### Band gaps of crystals of four elements

For 6 crystals of four elements we calculated the band gaps with r2SCANh, using VASP 6.6.1. The results are collected in the table below. Keep in mind that the geometries come from an earlier relaxation with PBEsol. Do not count the mean atomic mass among the computed results. It is fixed by the formula.

| crystal | structure | band gap (eV) | mean atomic mass (u) |
|---|---|---|---|
| ZrHf2Pb3O9 | Amm2 | 3.74 | 80.92 |
| HfTiPb2O6 | P4mm | 3.62 | 73.68 |
| MgZn2Se2S | Cmc2_1 | 3.31 | 57.51 |
| MgScSe2I | I-4m2 | 2.81 | 70.82 |
| HfCd2SnO6 | P4/m | 2.39 | 61.80 |
| YScAlN3 | P3m1 | 1.33 | 33.81 |

The band gap spans a range from 1.33 eV for YScAlN3 up to 3.74 eV for ZrHf2Pb3O9. In most rows, a larger band gap is paired with a higher mean atomic mass. Treat this as a tendency, not a rule. MgZn2Se2S and MgScSe2I go against this tendency. The band gap of MgZn2Se2S (3.31 eV) is larger than that of MgScSe2I (2.81 eV), yet its mean atomic mass (57.51 u) is lower than the mean atomic mass of MgScSe2I (70.82 u). Splitting the table by whether the crystals contain oxygen gives a mean band gap of 3.25 eV for those 3 crystals and 2.48 eV for the rest.

Calculations of this kind do not tell us whether all of these crystals can be made, and some of them exist only on paper.